# Computed minimum direct gap and volume per atom of crystals of space group P3m1

Calculations with r2SCAN in VASP 6.6.1 gave the minimum direct gap and volume per atom of 16 crystals of space group P3m1, which are listed in the table. These calculations did not show whether all of these crystals can be made, and some of them exist only on paper.

```
crystal      minimum direct gap (eV)  volume per atom (Å³)
Mg4Hg2TeSe5                     0.17                28.328
NaAu2Br2Cl                      0.30                23.613
Al2GaIn3N6                      0.58                13.135
Ge2SnC3                         0.62                13.678
MgCdHgSe3                       0.65                28.225
GaBSbP                          1.11                19.230
Al5BP6                          1.14                19.092
Zn3Cd2HgS6                      1.26                22.497
ZnBeHgS3                        1.32                19.696
ScAlBiN3                        1.70                12.044
Zn5Cd3S8                        1.71                21.662
ScAl2InN4                       2.13                12.685
MgSiN2                          2.14                10.809
Sc5BN6                          2.19                13.238
Sc3Al2BN6                       3.05                11.782
BeSiN2                          4.54                 8.422
```

Where the minimum direct gap was larger, the volume per atom was mostly smaller. Zn5Cd3S8 and Al2GaIn3N6 did not fit this. The minimum direct gap of Zn5Cd3S8 was larger (1.71 eV against 0.58 eV), but its volume per atom, 21.662 Å³, was larger than the 13.135 Å³ of Al2GaIn3N6. Likewise, Zn3Cd2HgS6 had a larger minimum direct gap than Ge2SnC3, 1.26 eV compared with 0.62 eV. Its volume per atom, at 22.497 Å³, was nevertheless larger than the 13.678 Å³ recorded for Ge2SnC3.